Using AM05 in VASP, the formation energy, density of states near the Fermi level and mean nearest-neighbour distance were calculated for 8 crystals that contain lanthanum, and these values make up the table below. It should be said that the mean atomic mass does not come from the calculations but simply from the formula of each crystal.

| crystal | mean atomic mass (u) | formation energy (eV/atom) | DOS within 0.2 eV of the Fermi level (states/eV per atom) | mean nearest-neighbour distance (Å) |
|---|---|---|---|---|
| LaAlGe (I4_1md) | 79.5 | -0.7217 | 0.181 | 2.7303 |
| LaIrSi3 (I4mm) | 83.1 | -0.9308 | 0.322 | 2.5215 |
| LaGaGe (I4_1md) | 93.8 | -0.7885 | 0.331 | 2.7002 |
| LaNi2P2 (I4/mmm) | 63.6 | -1.0884 | 0.360 | 2.4360 |
| LaGa3Pt (I4mm) | 108.6 | -0.8457 | 0.450 | 2.6157 |
| LaPbP (P-6m2) | 125.7 | -0.5302 | 0.505 | 2.9655 |
| LaIrGe (I4_1md) | 134.6 | -0.7973 | 0.538 | 2.6595 |
| LaAg2 (P6/mmm) | 118.2 | -0.2593 | 0.903 | 2.9355 |

At 2.9655 Å, the mean nearest-neighbour distance of LaPbP is the largest in the table, whereas LaNi2P2 has the smallest mean nearest-neighbour distance, with 2.4360 Å. There is a tendency in the table for a larger mean nearest-neighbour distance to go together with a higher formation energy, even if not every crystal fits it. Not all crystals fit this pattern, as the case of LaPbP and LaAg2 shows: the mean nearest-neighbour distance of LaPbP is larger (2.9655 Å against 2.9355 Å), while its formation energy is lower (-0.5302 eV/atom against -0.2593 eV/atom).